Calculations with HSEsol in VASP supply the band gap, ionisation energy and electron affinity of 10 films that contain antimony, and these values make up the table below. It should be mentioned that the crystal structures had been relaxed with PBEsol before these values were calculated.

| crystal | crystal structure | film | band gap (eV) | ionisation energy (eV) | electron affinity (eV) |
|---|---|---|---|---|---|
| GaSb(10-10) | wurtzite | 14.9 Å | 0.937 | 4.858 | 3.9 |
| Al2SbP(11-20) | P3m1 | 4.1 Å | 2.349 | 5.991 | 3.6 |
| Sb4Te3Se3(010) | C2/m | 8.3 Å | 1.131 | 5.206 | 4.1 |
| In3Sb2P(010) | Imm2 | 13.4 Å | 0.973 | 5.006 | 4.0 |
| ZnSnSb2(110) | I-42d | 8.9 Å | 0.498 | 4.900 | 4.4 |
| AlSb(110) | zinc blende | 17.5 Å | 1.227 | 5.321 | 4.1 |
| Ga2BiSb(110) | – | 9 Å, Sb at the surface | 0.687 | 4.767 | 4.1 |
| Sn2Sb2Te5(010) | Cm | 12.4 Å | 0.837 | 4.869 | 4.0 |
| AlInSbAs(11-20) | R3m | 8.7 Å | 1.496 | 5.373 | 3.9 |
| GaInSb2(11-20) | P3m1 | 8.9 Å | 1.443 | 5.186 | 3.7 |

A higher ionisation energy is generally accompanied by a larger band gap in this table. One exception is ZnSnSb2(110). Its ionisation energy of 4.900 eV exceeds the 4.858 eV of GaSb(10-10), while its band gap, at 0.498 eV, is smaller than that of GaSb(10-10), at 0.937 eV. The mean ionisation energy is 5.562 eV among the 3 crystals that contain aluminium and 4.970 eV among the rest. The highest ionisation energy in the table belongs to Al2SbP(11-20) (5.991 eV), the lowest to Ga2BiSb(110) (4.767 eV).